Computed maximum gap near the Fermi level and substitution energy of point defects in crystals that contain arsenic

The maximum gap near the Fermi level and substitution energy given here for 9 point defects in crystals that contain arsenic were obtained by calculation, using PBE as implemented in VASP 6.6.1.

```
crystal          crystal structure                            defect  max. gap near the Fermi level (eV)  substitution energy (eV)
Bi2Sb2As2Te7Se2                  –  I-doped, sheet, cell of 30 atoms                                 0.3                      0.26
Cu3AsS4                     Pmn2_1         P-doped, cell of 32 atoms                                 0.5                     −0.56
Ga3AlAs4                      Amm2         P-doped, cell of 32 atoms                                 0.5                     −0.10
Li4Zn4As3P                   P-43m         C-doped, cell of 48 atoms                                 0.7                      3.34
GaAlAs2                        R3m        Be-doped, cell of 32 atoms                                 0.8                      1.17
Al2GaAs3                      P3m1        In-doped, cell of 48 atoms                                 0.8                      0.38
Al2GaInAsP3                     Cm        Cd-doped, cell of 48 atoms                                 1.0                      1.84
AlAs                   zinc blende        Si-doped, cell of 32 atoms                                 1.3                      2.05
Al3As2P                      I-4m2        Sn-doped, cell of 30 atoms                                 1.5                      1.88
```

The substitution energy and the maximum gap near the Fermi level tend to go together in this table: a higher substitution energy usually comes with a larger maximum gap near the Fermi level. Compare C-doped Li4Zn4As3P with Cd-doped Al2GaInAsP3. Although C-doped Li4Zn4As3P has the higher substitution energy (3.34 eV, against 1.84 eV for Cd-doped Al2GaInAsP3), its maximum gap near the Fermi level of 0.7 eV is smaller than the 1.0 eV of Cd-doped Al2GaInAsP3.

All defects are treated as neutral. Their energies refer to atoms exchanged with the pure elements.